# Crystals of space group P4/mmm and their calculated minimum optical phonon frequency, maximum zone-centre phonon frequency without LO shift and volume per atom

This table reports calculated minimum optical phonon frequency, maximum zone-centre phonon frequency without LO shift and volume per atom for 8 crystals of space group P4/mmm. The calculations were made with MACE-MPA-0 in MACE 0.3.16. Unlike the other columns, the mean atomic mass was not calculated but derived from the formula of each crystal.

| crystal | min. optical phonon at Γ (cm⁻¹) | mean atomic mass (u) | max. phonon at Γ, no LO shift (cm⁻¹) | volume per atom (Å³) |
|---|---|---|---|---|
| Pt7Rh | 34 | 183.56 | 179 | 15.791 |
| CuW | 135 | 123.69 | 205 | 13.985 |
| Al4CuRh | 97 | 45.73 | 346 | 16.612 |
| In3BrO4 | −75 | 61.04 | 573 | 15.902 |
| Sr2MnCoO5 | −92 | 41.01 | 574 | 13.102 |
| NaNb2AlO6 | −181 | 33.18 | 663 | 13.103 |
| ScNbPb2O6 | −209 | 64.83 | 715 | 13.949 |
| Mg2ScNbO6 | −264 | 28.25 | 796 | 12.941 |

- The minimum optical phonon frequency ranges from −264 cm⁻¹ for Mg2ScNbO6 to 135 cm⁻¹ for CuW.
- As a tendency, the minimum optical phonon frequency and the maximum zone-centre phonon frequency without LO shift run in opposite directions: the crystals whose minimum optical phonon frequency is higher mostly have a maximum zone-centre phonon frequency without LO shift that is lower.
- Compared with Pt7Rh, CuW has a higher minimum optical phonon frequency, 135 cm⁻¹ against 34 cm⁻¹. Its maximum zone-centre phonon frequency without LO shift, however, is higher: 205 cm⁻¹ for CuW and 179 cm⁻¹ for Pt7Rh.
- The 5 crystals that contain oxygen have a mean minimum optical phonon frequency of −164 cm⁻¹, and the others one of 89 cm⁻¹.

In the table below, a negative phonon frequency stands for an imaginary frequency. I take any such value to mean that the structure is not stable in this form.